Calculated values of formation energy, lattice parameter a and band gap follow for 6 crystals of space group Amm2 that contain mercury. Method: r2SCAN. Program: the unnamed code. Mean atomic mass is taken from the formula rather than calculated.

```
crystal	formation energy (eV/atom)	a (Å)	band gap (eV)	mean atomic mass (u)
ScZrAgHg5	-0.1900	4.78	0.000	156
Y3Mg3Ag2Hg	-0.1778	4.74	0.000	84
ScZrAg5Hg	-0.0959	4.76	0.000	110
MgHgH3F	-0.5924	3.09	0.605	41
Na12CuAgHg2O8	-1.0984	4.51	0.647	41
Mg2ZnHgO4	-1.8329	3.31	1.042	47
```

Broadly, as the band gap rises here, the formation energy falls.